### Computed band gap and minimum optical phonon frequency for a set of crystals that contain tellurium

This table reports calculated band gap and minimum optical phonon frequency for 11 crystals that contain tellurium. All values come from optB88-vdW calculations performed in SIESTA.

| crystal | structure | band gap (eV) | min. optical phonon at Γ (cm⁻¹) |
|---|---|---|---|
| Hg2TeSe | R3m | 0.000 | 13.5 |
| Zn4TeSe3 | R3m | 0.439 | 24.7 |
| GeBi2Te4 | R-3m | 0.643 | 31.9 |
| CrTe2 | P-3m1 | 0.000 | 104.7 |
| MoTeS | R3m | 0.443 | 153.9 |
| WTe2 | P6_3/mmc | 0.830 | 22.0 |
| ScSbTeSe2 | R3m | 0.655 | 51.0 |
| Sc4GeTe7 | P-3m1 | 0.582 | 25.7 |
| Mg5TeSe2S2 | I-4m2 | 1.974 | 48.7 |
| SiTe2 | CdI2 type | 0.000 | 86.1 |
| K2Te | antifluorite | 2.120 | 107.2 |

Within this set, the band gap offers no reliable guide to the minimum optical phonon frequency. MoTeS shows the highest minimum optical phonon frequency in the set, 153.9 cm⁻¹, while the lowest minimum optical phonon frequency, 13.5 cm⁻¹, is found for Hg2TeSe.